We calculated the density, minimum direct gap and Debye temperature of 9 crystals that contain cadmium with PBEsol, using Quantum ESPRESSO. The results are given in the table.

| crystal | structure | density (g/cm³) | minimum direct gap (eV) | elastic Debye temperature (K) |
|---|---|---|---|---|
| Zn3CdS4 | P-43m | 4.43 | 1.7 | 309 |
| MgCd3Se2S2 | Cmm2 | 4.68 | 1.1 | 211 |
| ZnCd3S4 | P-4m2 | 4.73 | 1.1 | 243 |
| CdP2O6 | P-31m | 5.10 | 4.6 | 645 |
| BeCdTeSe | Pmm2 | 5.49 | 1.0 | 240 |
| Cd4Te3Se | Pmm2 | 5.78 | 0.4 | 164 |
| CdTiO3 | R-3 | 5.92 | 3.1 | 438 |
| CdS | NiAs type | 5.97 | 0.6 | 203 |
| CdPb2S3 | P-3m1 | 7.35 | 0.7 | 222 |

Where the minimum direct gap is larger, the Debye temperature is usually higher too. For MgCd3Se2S2 and BeCdTeSe the order is not as expected. MgCd3Se2S2 has a larger minimum direct gap (1.1 eV against 1.0 eV) and a lower Debye temperature (211 K against 240 K). For the 3 crystals that contain selenium, the mean Debye temperature is 205 K, against 343 K for the rest. The highest Debye temperature in the table is that of CdP2O6, 645 K. The lowest is that of Cd4Te3Se, 164 K.